### Results for point defects in crystals that contain copper: gap between filled and empty levels, distance to the site's neighbours, change in volume per atom and substitution energy

I used the unnamed code with HSE06 to calculate the gap between filled and empty levels, distance to the site's neighbours, change in volume per atom and substitution energy for 13 point defects in crystals that contain copper. The table gives the values I obtained.

| crystal | crystal structure | defect | gap between filled and empty levels (eV) | mean distance to neighbours (Å) | change in volume (%) | substitution energy (eV) |
|---|---|---|---|---|---|---|
| CuPN2 | I-42d | F-doped, cell of 32 atoms | 2.809 | 1.913 | 3.26 | 0.4 |
| ZnCu2SiS4 | Pmn2_1 | Cd-doped, cell of 32 atoms | 2.561 | 2.527 | 1.59 | 0.4 |
| Zn2AlCuTe4 | I-42m | In-doped, cell of 40 atoms | 2.008 | 2.789 | 1.02 | 0.4 |
| Cu2ZnSnS4 | I-4 | Se-doped, cell of 32 atoms | 1.368 | 2.659 | 1.91 | 3.9 |
| ZnCu2SiTe4 | I-42m | S-doped, cell of 32 atoms | 1.118 | 2.346 | -2.22 | -0.4 |
| AlCuO2 | P6_3/mmc | Se-doped, cell of 32 atoms | 1.099 | 2.103 | 5.24 | 11.0 |
| InCuTe2 | I-42d | Ga-doped, cell of 32 atoms | 1.081 | 2.669 | -1.20 | 0.1 |
| Cu2HgSiTe4 | I-42m | Ge-doped, cell of 40 atoms | 0.818 | 2.615 | 0.46 | 0.1 |
| Cu3AsS4 | Pmn2_1 | Pb-doped, cell of 32 atoms | 0.000 | 2.810 | 4.76 | 1.4 |
| In4CuAg3Te8 | P-4 | As-doped, cell of 32 atoms | 0.000 | 2.557 | -1.64 | 1.4 |
| CuAgHgSiSe4 | I-4 | Bi-doped, cell of 32 atoms | 0.000 | 2.848 | 1.96 | 1.2 |
| Cu2GeSe2S | Cmc2_1 | P-doped, cell of 36 atoms | 0.000 | 2.281 | -0.21 | 0.9 |
| Ga4InCu3O8 | Pmm2 | Pb-doped, cell of 32 atoms | 0.000 | 2.151 | 5.16 | 4.9 |

There is a rough trend in the table. The crystals with a larger change in volume per atom usually also have a higher substitution energy. An example that breaks the pattern is F-doped CuPN2 compared with As-doped In4CuAg3Te8. Its change in volume per atom (3.26 %) is larger than that of As-doped In4CuAg3Te8 (-1.64 %), and still its substitution energy (0.4 eV) is lower than the 1.4 eV of As-doped In4CuAg3Te8. The 5 crystals that contain tellurium have a mean change in volume per atom of -0.72 %, while the others have a mean of 2.96 %.

For the defects, which are neutral, the energies are calculated with the pure elements as the source and sink of atoms.